# Calculated mean nearest-neighbour distance and band gap of single layers

This table holds 11 single layers. Each row gives the mean nearest-neighbour distance and band gap, calculated with rVV10 in the unnamed code.

| crystal | mean nearest-neighbour distance (Å) | band gap (eV) |
|---|---|---|
| Ge3SnI8 | 3.08 | 1.858 |
| MoS2 | 2.43 | 1.597 |
| WMoSe4 | 2.57 | 1.419 |
| Pt2Sn2Se5S3 | 2.54 | 1.314 |
| BiSe2 | 2.64 | 1.057 |
| ScGe2SbS5 | 2.67 | 0.954 |
| Al2Ge2Se5 | 2.69 | 0.225 |
| GaNiS2Br2 | 2.40 | 0.000 |
| ReMoSeS3 | 2.44 | 0.000 |
| YBr | 2.94 | 0.000 |
| ZrTaSn2Se8 | 2.69 | 0.000 |

GaNiS2Br2 shows the smallest mean nearest-neighbour distance, 2.40 Å. Ge3SnI8 shows the largest, 3.08 Å. In this table the mean nearest-neighbour distance and the band gap show no clear relation. The mean nearest-neighbour distance of MoS2 is 2.43 Å. The mean nearest-neighbour distance of ReMoSeS3 is 2.44 Å, nearly the same. Yet the band gap is 1.597 eV for MoS2 and 0.000 eV for ReMoSeS3.